We calculated the outward shift of the neighbours and density of states near the Fermi level for 16 point defects in crystals that contain titanium with PBE+D3(BJ) in VASP, and the results are listed below.

```
crystal     crystal structure                                                                       defect  mean outward shift of neighbours (Å)  DOS within 0.4 eV of the Fermi level (states/eV per atom)
TiPt2Se4S2               P3m1                   Se-on-Pt antisite (next to 3 S and 3 Se), cell of 36 atoms                                 0.124                                                      0.329
TiTeSe                  P-3m1  Se-on-Te antisite, +1% biaxial strain in the (0001) plane, cell of 24 atoms                                -0.064                                                      0.620
TiSnSeS3                   Pm                                                 Ti vacancy, cell of 23 atoms                                -0.151                                                      0.273
LiTi3S6                 P-3m1                            Li-on-Ti antisite (site 2 of 2), cell of 30 atoms                                 0.035                                                      0.309
ZrTiSe4                  P2/m                                          Ti-on-Zr antisite, cell of 24 atoms                                -0.096                                                      0.270
TiMoSe2S2                P3m1                                   S vacancy (next to 3 Ti), cell of 23 atoms                                 0.245                                                      0.288
TiPt3Se7S                  Pm                                   Se vacancy (site 5 of 7), cell of 23 atoms                                 0.028                                                      0.329
TiNbSnS6                 P3m1                                                 Sn vacancy, cell of 35 atoms                                -0.080                                                      0.326
TiPtMo2S8                P3m1                             S-on-Mo antisite (site 1 of 2), cell of 36 atoms                                 0.087                                                      0.408
TiS2                CdI2 type       Ti vacancy, +1.5% biaxial strain in the (0001) plane, cell of 26 atoms                                -0.026                                                      0.399
HfTiSe4                 P-3m1                                          Ti-on-Hf antisite, cell of 24 atoms                                -0.070                                                      0.261
HfTiTe4                 P-3m1                                  Te vacancy (next to 3 Hf), cell of 23 atoms                                -0.042                                                      0.516
TiTaTe4                 P-3m1                                  Te vacancy (next to 3 Ta), cell of 23 atoms                                -0.317                                                      0.594
TiVS4                   P-3m1        V vacancy, −2.4% biaxial strain in the (0001) plane, cell of 23 atoms                                -0.045                                                      0.426
TiSeS                    P3m1                                                 Ti vacancy, cell of 26 atoms                                 0.033                                                      0.339
TiSe2               CdI2 type                                                 Se vacancy, cell of 26 atoms                                 0.268                                                      0.413
```

The density of states near the Fermi level does not follow the outward shift of the neighbours in any clear way for these crystals.